**Table of maximum zone-centre phonon frequency without LO shift, bulk modulus and Young's modulus for crystals that contain silicon**

We look at 6 crystals that contain silicon in this table. The maximum zone-centre phonon frequency without LO shift, bulk modulus and Young's modulus were calculated with MACE-MPA-0, using MACE.

| crystal | structure | max. phonon at Γ, no LO shift (cm⁻¹) | bulk modulus (GPa) | Young's modulus (GPa) |
|---|---|---|---|---|
| Co2PtRuSi8 | Pmmm | 361.03 | 160.30 | 93 |
| CoCuSi2 | Pmc2_1 | 343.12 | 141.15 | 150 |
| Ni3Si2Ge | Pmm2 | 340.72 | 167.43 | 168 |
| TiNi4SiO8 | F-43m | 758.47 | 173.81 | 197 |
| TiSi2SnO8 | Cmmm | 850.39 | 232.75 | 350 |
| TiNbMoSi6 | P2 | 408.97 | 218.41 | 356 |

TiSi2SnO8 has the highest maximum zone-centre phonon frequency without LO shift in the table, at 850.39 cm⁻¹. Ni3Si2Ge has the lowest maximum zone-centre phonon frequency without LO shift, at 340.72 cm⁻¹. Compare the bulk modulus with the maximum zone-centre phonon frequency without LO shift. On the whole, a higher bulk modulus comes with a higher maximum zone-centre phonon frequency without LO shift. Ni3Si2Ge and Co2PtRuSi8 break the pattern. Ni3Si2Ge has the higher bulk modulus, at 167.43 GPa against 160.30 GPa. Its maximum zone-centre phonon frequency without LO shift, 340.72 cm⁻¹, is lower than the 361.03 cm⁻¹ of Co2PtRuSi8.